## Computed values for crystals that contain erbium: mean nearest-neighbour distance, maximum atomic spin moment and density

This table gives calculated values of the mean nearest-neighbour distance, maximum atomic spin moment and density for 11 crystals that contain erbium. The calculations were carried out with PBEsol in the unnamed code.

```
crystal                mean nearest-neighbour distance (Å)  max. spin moment of an atom (μB)  density (g/cm³)
CsErSe3S (Aem2)                                       2.62                              2.65             5.78
ErGa3 (Cu3Au type)                                    2.94                              2.51             8.66
ErBi2ClO4 (P4/mmm)                                    2.38                              2.85             8.76
ErNiSb (half-Heusler)                                 2.71                              2.66             9.45
ErNb (WC type)                                        3.08                              2.49            10.12
ErNbMo2 (P2/m)                                        2.75                              2.58            10.69
ErZrHf2 (Pmm2)                                        3.14                              2.58            11.08
ErHf (WC type)                                        3.22                              2.47            11.89
ErPt2Si2 (I4/mmm)                                     2.53                              2.53            12.17
ThErAu2 (Pmma)                                        2.99                              2.50            13.50
ErTa (WC type)                                        3.07                              2.50            13.69
```

In this set, ErBi2ClO4 stands at the top in maximum atomic spin moment, with 2.85 μB, and ErHf at the bottom, with 2.47 μB. Crystals with a larger mean nearest-neighbour distance tend to have a smaller maximum atomic spin moment, although the relation is not strict. The comparison of ErZrHf2 with ThErAu2 runs against this pattern. Although ErZrHf2 has a larger mean nearest-neighbour distance (3.14 Å versus 2.99 Å), its maximum atomic spin moment of 2.58 μB is larger than that of ThErAu2 (2.50 μB).